## Calculated lattice parameter a, shear modulus, elastic constant C12 and Debye temperature for crystals of space group P4/nmm that contain antimony

For 11 crystals of space group P4/nmm that contain antimony the lattice parameter a, shear modulus, elastic constant C12 and Debye temperature were computed with PET-OMat-S, using UPET 0.3.1, and the results are listed below.

```json
[
  {"crystal": "CaFeSbF", "a (Å)": 3.8343, "shear modulus (GPa)": 26, "C12 (GPa)": 83, "elastic Debye temperature (K)": 282.6},
  {"crystal": "LiBeSb", "a (Å)": 4.0607, "shear modulus (GPa)": 18, "C12 (GPa)": 16, "elastic Debye temperature (K)": 263.1},
  {"crystal": "ThSb2", "a (Å)": 4.4087, "shear modulus (GPa)": 28, "C12 (GPa)": 66, "elastic Debye temperature (K)": 193.1},
  {"crystal": "MgAgSb", "a (Å)": 4.4411, "shear modulus (GPa)": 16, "C12 (GPa)": 48, "elastic Debye temperature (K)": 189.7},
  {"crystal": "LaAgSb2", "a (Å)": 4.4425, "shear modulus (GPa)": 32, "C12 (GPa)": 45, "elastic Debye temperature (K)": 228.3},
  {"crystal": "LaAuSb2", "a (Å)": 4.4928, "shear modulus (GPa)": 29, "C12 (GPa)": 39, "elastic Debye temperature (K)": 198.1},
  {"crystal": "LaPdSb2", "a (Å)": 4.5281, "shear modulus (GPa)": 25, "C12 (GPa)": 36, "elastic Debye temperature (K)": 200.9},
  {"crystal": "NaMgSb", "a (Å)": 4.6666, "shear modulus (GPa)": 14, "C12 (GPa)": 8, "elastic Debye temperature (K)": 224.8},
  {"crystal": "NaCdSb", "a (Å)": 4.6949, "shear modulus (GPa)": 9, "C12 (GPa)": 15, "elastic Debye temperature (K)": 145.4},
  {"crystal": "NaHgSb", "a (Å)": 4.8454, "shear modulus (GPa)": 6, "C12 (GPa)": 16, "elastic Debye temperature (K)": 108.0},
  {"crystal": "KMgSb", "a (Å)": 4.8510, "shear modulus (GPa)": 14, "C12 (GPa)": 8, "elastic Debye temperature (K)": 217.8}
]
```

- KMgSb has the largest lattice parameter a, at 4.8510 Å, while CaFeSbF has the smallest, at 3.8343 Å.
- The elastic constant C12 and the lattice parameter a broadly run in opposite directions here. A higher elastic constant C12 usually means a smaller lattice parameter a, though not in every case.
- An example that does not fit is LaAgSb2 against LiBeSb: 45 GPa against 16 GPa in elastic constant C12, but 4.4425 Å against 4.0607 Å in lattice parameter a, so the lattice parameter a of LaAgSb2 is larger.
- The 3 crystals that contain sodium have a mean lattice parameter a of 4.7356 Å, while the rest average 4.3824 Å.